This table covers 7 crystals of space group P2_1. It shows lattice parameter a, bulk modulus and shear modulus. These were computed with PBE, using the unnamed code.

| crystal | a (Å) | bulk modulus (GPa) | shear modulus (GPa) |
|---|---|---|---|
| ZrSiN2O | 5.93 | 84.69 | 39 |
| HfSiN2O | 5.89 | 91.85 | 42 |
| TiSiN2O | 5.62 | 106.80 | 47 |
| YNbO4 | 5.25 | 131.36 | 70 |
| CoIrGe2 | 4.83 | 106.94 | 45 |
| Ru2SiGe | 4.81 | 187.41 | 90 |
| CoIrSi2 | 4.60 | 236.29 | 83 |

There is a tendency here. A larger lattice parameter a mostly means a lower bulk modulus. YNbO4 and CoIrGe2 are one exception. The lattice parameter a of YNbO4 is larger (5.25 Å against 4.83 Å). But its bulk modulus is higher (131.36 GPa against 106.94 GPa). In the series TiSiN2O 106.80 GPa, ZrSiN2O 84.69 GPa, HfSiN2O 91.85 GPa, one element moves down its group. The bulk modulus neither rises nor falls throughout.